Table of mean nearest-neighbour distance and surface energy for 8 films that contain tin. The calculations were done in UPET with PET-OMat-S.

| crystal | crystal structure | film | mean nearest-neighbour distance (Å) | surface energy (J/m²) |
|---|---|---|---|---|
| MgSn2Pb2Se5(010) | Imm2 | 12.0 Å | 2.789 | 0.075 |
| GeSn2C(11-20) | R3m | 5.9 Å | 2.209 | 0.301 |
| SnAs(110) | rock salt | 16.2 Å | 2.811 | 0.393 |
| AuSn(10-10) | NiAs type | 3.8 Å | 2.810 | 0.461 |
| Ag3Sn(100) | Pmmn | 4.9 Å | 2.977 | 0.539 |
| CuAg3Sn2(010) | Immm | 8.4 Å | 2.795 | 0.649 |
| Si2Ge2SnC(11-20) | P3m1 | 7.6 Å | 2.182 | 1.040 |
| CoSn(10-10) | P6/mmm | 15.1 Å | 2.584 | 1.300 |

We see no clear connection between surface energy and mean nearest-neighbour distance for these crystals. The mean nearest-neighbour distance runs from 2.182 Å for Si2Ge2SnC(11-20) up to 2.977 Å for Ag3Sn(100).